# Calculated density, mean nearest-neighbour distance, Fermi velocity and density of states near the Fermi level of crystals of space group P-6m2

This table holds calculated density, mean nearest-neighbour distance, Fermi velocity and density of states near the Fermi level for 11 crystals of space group P-6m2. The method is WC, the program GPAW 26.7.0.

```
crystal,density (g/cm³),mean nearest-neighbour distance (Å),mean Fermi velocity (×10⁵ m/s),DOS within 0.2 eV of the Fermi level (states/eV per atom)
CrFe3,8.8,2.408,2.7,1.344
HfWC2,12.3,2.138,7.1,0.310
Au3Pd,17.3,2.839,8.0,0.420
Ag3Pd,11.0,2.819,8.7,0.361
BaAlGe,4.7,2.864,4.5,0.551
LaZnAl,5.6,2.846,3.1,0.957
TaZnN2,10.8,2.175,3.5,0.440
LaAlGa,5.4,2.790,4.1,0.635
Zn3Pd,8.8,2.624,8.0,0.319
Zn2TeSe,6.8,2.710,5.7,0.224
TaMnN2,11.4,2.124,2.0,0.493
```

A higher Fermi velocity tends to go with a lower density of states near the Fermi level. Exceptions exist. For Ag3Pd, the Fermi velocity is 8.7 ×10⁵ m/s and the density of states near the Fermi level 0.361 states/eV per atom, for Zn2TeSe they are 5.7 ×10⁵ m/s and 0.224 states/eV per atom, so the Fermi velocity of Ag3Pd is higher while its density of states near the Fermi level is higher. For the 3 crystals that contain palladium, the mean Fermi velocity is 8.2 ×10⁵ m/s. For the rest it is 4.1 ×10⁵ m/s.